**Distance to the site's neighbours, substitution energy and change in volume per atom in a set of boron-doped crystals that contain carbon**

Listed below are 10 boron-doped crystals that contain carbon together with their distance to the site's neighbours, substitution energy and change in volume per atom, as obtained from calculations with SevenNet-0 in SevenNet.

\begin{tabular}{lrrrrr}
\hline
crystal & crystal structure & defect & mean distance to neighbours (Å) & substitution energy (eV) & change in volume (\%) \\
\hline
C & diamond & B-doped, +0.5\% biaxial strain in the (111) plane, cell of 32 atoms & 1.590 & 0.911 & 0.404 \\
ScTaCO & P-6m2 & B-doped, cell of 32 atoms & 2.269 & 0.919 & 1.093 \\
Na2PdC2 & P-3m1 & B-doped, cell of 30 atoms & 1.392 & 0.930 & 1.097 \\
Hf4CN3 & R-3m & B-doped, cell of 32 atoms & 2.316 & 2.220 & 1.143 \\
LaC2 & I4/mmm & B-doped, cell of 24 atoms & 1.424 & 0.538 & 0.659 \\
SiSn5C6 & P31m & B-doped, cell of 36 atoms & 2.236 & 0.118 & 0.539 \\
Zr2CN & R-3m & B-doped, cell of 28 atoms & 2.369 & 0.744 & 0.801 \\
Hf3CN2 & P2/m & B-doped, cell of 24 atoms & 2.317 & 2.377 & 1.646 \\
TiC & rock salt & B-doped, cell of 54 atoms & 2.242 & 0.892 & 0.442 \\
Zr2Ta5C7 & R-3m & B-doped, cell of 42 atoms & 2.291 & -0.181 & 0.427 \\
\hline
\end{tabular}

The highest substitution energy in the table belongs to B-doped Hf3CN2 (2.377 eV), whereas the lowest substitution energy is found for B-doped Zr2Ta5C7 (-0.181 eV). The change in volume per atom and the substitution energy show a broad tendency to go together. Crystals with a larger change in volume per atom mostly also have a higher substitution energy. A counterexample is provided by B-doped LaC2 and B-doped C. The former has the larger change in volume per atom, 0.659 % as opposed to 0.404 %, but the lower substitution energy, 0.538 eV as opposed to 0.911 eV. The defects are neutral, and their energies are for atoms exchanged with the pure elements.